The table lists change in volume per atom and distance to the site's neighbours for 10 point defects in crystals that contain tin. All values were calculated with LDA in CP2K 2026.2.

```
crystal,crystal structure,defect,change in volume (%),mean distance to neighbours (Å)
Sn2S3,Pnma,6.25% Bi,0.676,2.731
Si3Ge5Sn2,R3m,"Bi-doped, cell of 30 atoms",3.278,2.726
Si4Ge3Sn5,P3m1,20% Sb,1.720,2.706
MoSnSe4,P-6m2,"In-doped, cell of 24 atoms",-0.414,2.680
SiGe3Sn2,P3m1,25% In,-0.100,2.613
SiSn,P3m1,"P-doped, cell of 24 atoms",-2.485,2.560
Si5GeSn2,R3m,"As-doped, cell of 48 atoms",0.578,2.545
Si4Ge3Sn,Pmm2,"6.25% P, +4.5% biaxial strain in the (010) plane",-0.192,2.508
Si3GeSnC3,P3m1,"Ga-doped, cell of 32 atoms",-0.463,2.282
Si3Sn5,Cm,10% C,-8.765,2.263
```

Crystals with a larger distance to the site's neighbours mostly have a larger change in volume per atom as well. In-doped MoSnSe4 and As-doped Si5GeSn2 go against this tendency. In-doped MoSnSe4 has the larger distance to the site's neighbours of the two (2.680 Å against 2.545 Å). Yet its change in volume per atom is smaller: -0.414 % against 0.578 %.